Maximum shift of a host atom and maximum gap near the Fermi level of nitrogen vacancies

The table lists maximum shift of a host atom and maximum gap near the Fermi level for 16 nitrogen vacancies. All values were calculated with r2SCAN in the unnamed code.

| crystal | crystal structure | defect | max. shift of a host atom (Å) | max. gap near the Fermi level (eV) |
|---|---|---|---|---|
| In4As2PN | Cm | N vacancy, cell of 31 atoms | 0.610 | 0.395 |
| Sc3GaN4 | P4/mmm | N vacancy (next to 4 Ga and 2 Sc), cell of 31 atoms | 0.535 | 0.363 |
| AlGaB4N6 | Cm | N vacancy (site 6 of 6), cell of 35 atoms | 0.402 | 1.330 |
| Al5In3N8 | Pm | N vacancy (site 2 of 8), cell of 31 atoms | 0.242 | 2.337 |
| ScAlN2 | P4/mmm | N vacancy (next to 4 Al and 2 Sc), cell of 31 atoms | 0.241 | 0.723 |
| SiGe5N8 | I-4 | N vacancy (next to 3 Ge), cell of 27 atoms | 0.199 | 0.680 |
| Si3Ge3N8 | Imm2 | N vacancy (site 1 of 4), cell of 27 atoms | 0.154 | 1.015 |
| ScGaN2 | P-4m2 | N vacancy, cell of 31 atoms | 0.136 | 0.895 |
| Sc4InN5 | R-3m | N vacancy (site 2 of 3), cell of 29 atoms | 0.122 | 0.543 |
| Ga5InN6 | P3m1 | N vacancy (site 5 of 6), cell of 47 atoms | 0.118 | 1.433 |
| BN | wurtzite | N vacancy, cell of 47 atoms | 0.108 | 3.541 |
| Sc3AlN4 | I4/mmm | N vacancy (next to 1 Al and 5 Sc), cell of 31 atoms | 0.107 | 0.408 |
| Th2SeN2 | I4/mmm | N vacancy, cell of 24 atoms | 0.091 | 1.501 |
| ScInN2 | R-3m | N vacancy (next to 3 In and 3 Sc), cell of 31 atoms | 0.088 | 1.068 |
| YScGaN3 | P3m1 | N vacancy (next to 3 Sc and 3 Y), cell of 23 atoms | 0.072 | 0.513 |
| InN | rock salt | N vacancy, cell of 31 atoms | 0.012 | 0.234 |

The N vacancy in In4As2PN has the largest maximum shift of a host atom in the table, at 0.610 Å. The N vacancy in InN has the smallest, at 0.012 Å. The maximum gap near the Fermi level and the maximum shift of a host atom vary independently of each other in this set, as far as can be seen.